### Calculated volume per atom and minimum direct gap for crystals of three elements

For 13 crystals of three elements, I calculated the volume per atom and minimum direct gap with r2SCAN in GPAW 26.7.0, and the results are in the table below.

| crystal | structure | volume per atom (Å³) | minimum direct gap (eV) |
|---|---|---|---|
| MgV2O6 | Fm-3m | 11.081 | 0.2 |
| RhAgO2 | R-3m | 12.008 | 0.3 |
| Si3Ge4Sn | P-43m | 23.056 | 0.5 |
| CuBiO2 | Immm | 16.511 | 0.9 |
| BaLiAs | P-6m2 | 27.412 | 1.0 |
| CdFe2O4 | I4_1/amd | 11.852 | 1.1 |
| Zn4Te3Se | P-43m | 26.830 | 1.6 |
| LiBeAs | P4/nmm | 14.568 | 1.8 |
| RbSnF3 | cubic perovskite | 20.591 | 1.8 |
| CsPbI3 | Pnma | 46.643 | 2.9 |
| AlB3N4 | P-4m2 | 6.917 | 4.1 |
| CsSrCl3 | cubic perovskite | 36.395 | 6.0 |
| BeSO4 | I-4 | 11.735 | 8.0 |

For these crystals, the minimum direct gap does not follow the volume per atom in any obvious way. Take CdFe2O4 and BeSO4. Their volume per atom is almost equal (11.852 Å³ against 11.735 Å³), while their minimum direct gap differs clearly (1.1 eV against 8.0 eV).